This step of the workflow collects the substitution energy and change in volume per atom of 6 silver-doped crystals that contain oxygen, each calculated with SevenNet-l3i5 using SevenNet 0.13.0.

| crystal | crystal structure | defect | substitution energy (eV) | change in volume (%) |
|---|---|---|---|---|
| Si3GeO8 | C2 | Ag-doped, cell of 24 atoms | 10.9 | 0.96 |
| Mg3Zn5O8 | P3m1 | Ag-doped, cell of 48 atoms | 3.6 | 1.35 |
| MgTa2O6 | P4_2/mnm | Ag-doped, cell of 36 atoms | 6.4 | 2.15 |
| GeO2 | P4_2/mnm | Ag-doped, −2% biaxial strain in the (001) plane, cell of 24 atoms | 7.1 | 2.26 |
| NaLiAl2O4 | C2/m | Ag-doped, cell of 32 atoms | 3.6 | 2.64 |
| SiO2 | P4_2/mnm | Ag-doped, cell of 24 atoms | 10.7 | 6.90 |

There is no clear connection here between the change in volume per atom and the substitution energy. The largest change in volume per atom in the table belongs to Ag-doped SiO2 (6.90 %), and the smallest to Ag-doped Si3GeO8 (0.96 %). Defect energies in this workflow are for neutral defects, where atoms are exchanged with the pure elements.